**Table of band gaps for crystals that contain potassium**

The table lists band gaps for 13 crystals that contain potassium, calculated with LDA in VASP. The crystal structures had been relaxed with PBEsol before these calculations. Unlike the other columns, the mean atomic mass is taken from the formula.

| crystal | structure | band gap (eV) | mean atomic mass (u) |
|---|---|---|---|
| K4Br3Cl | Im-3m | 3.92 | 53.9 |
| RbK2BiCl6 | Fm-3m | 3.47 | 58.5 |
| KLi3Nb4O12 | R3 | 3.01 | 31.2 |
| K3LiNb4O12 | R3m | 2.21 | 34.4 |
| K2PdO2 | Immm | 1.29 | 43.3 |
| K2S3 | Cmc2_1 | 1.17 | 34.9 |
| K2InAgCl6 | Fm-3m | 0.66 | 51.4 |
| CsK3Ag4F12 | P422 | 0.00 | 45.5 |
| KYCuO3 | Imm2 | 0.00 | 39.9 |
| KSrFe4As4 | C2/m | 0.00 | 65.0 |
| KAgF3 | P4/mmm | 0.00 | 40.8 |
| CsKAg2F6 | I422 | 0.00 | 50.2 |
| KVCuN2 | P-4m2 | 0.00 | 36.3 |

Mean atomic mass and band gap show no clear relation in this table. Mean band gap: 2.68 eV for the 3 crystals that contain chlorine, 0.77 eV for the rest. Band gaps calculated with LDA are usually smaller than measured ones.